This section collects minimum direct gaps for 6 crystals that contain arsenic. The values are results of RPBE calculations carried out with Elk 10.4.9. Before these calculations, all structures were relaxed with PBE. Only the mean atomic mass is not a calculated quantity here. It is fixed by the formula.

| crystal | minimum direct gap (eV) | mean atomic mass (u) |
|---|---|---|
| Al2AsP (P3m1) | 2.0 | 39.96 |
| BAs (zinc blende) | 3.3 | 42.87 |
| AlAs (zinc blende) | 1.9 | 50.95 |
| Ga2AsP (P-4m2) | 0.9 | 61.34 |
| Ga2AsP (P3m1) | 0.8 | 61.34 |
| GaAs (zinc blende) | 0.3 | 72.32 |

Among these crystals, BAs has the largest minimum direct gap (3.3 eV), while GaAs has the smallest (0.3 eV). When the crystals are compared pairwise, the one with the higher mean atomic mass mostly has the smaller minimum direct gap.

An exception is found in BAs and Al2AsP. The mean atomic mass is 42.87 u for BAs and 39.96 u for Al2AsP, so BAs has the higher mean atomic mass, while its minimum direct gap, 3.3 eV, is larger than that of Al2AsP, 2.0 eV. Each step down the group in the series BAs 3.3 eV, AlAs 1.9 eV, GaAs 0.3 eV brings a lower value of the minimum direct gap.